Using MACE-MPA-0 in MACE, we obtained the formation energy, density and maximum zone-centre phonon frequency without LO shift of 12 crystals that contain palladium. The table shows them.

```
crystal       structure  formation energy (eV/atom)  density (g/cm³)  max. phonon at Γ, no LO shift (cm⁻¹)
Ti3PdSi4             Pm                      -0.588              5.1                                369.25
NiAuPd2Si4           Pm                      -0.348              8.2                                347.37
Pd6Si2Ge            P-6                      -0.654              9.6                                347.12
NiPd              P-3m1                       0.079             10.2                                261.92
V3Zn8Pd          P4/mmm                      -0.056              7.6                                244.59
Cu2Au4Pd3Sb3       P3m1                       0.064             10.5                                241.23
FeNiPdIr           Pmmm                       0.010             12.8                                217.48
Sc2InPd           F-43m                      -0.482              6.6                                208.83
V6PdPt             Pm-3                      -0.282              9.1                                202.92
Pd5Re3             Pmm2                       0.022             15.1                                197.97
CuPd2Sn          P4/mmm                      -0.345             10.3                                183.40
AuPdSn2           P-31m                      -0.354             10.1                                182.73
```

Crystals with a higher formation energy tend to have a higher density. An exception is V3Zn8Pd. Its formation energy of -0.056 eV/atom is higher than the -0.354 eV/atom of AuPdSn2. Its density of 7.6 g/cm³ is lower than the 10.1 g/cm³ of AuPdSn2.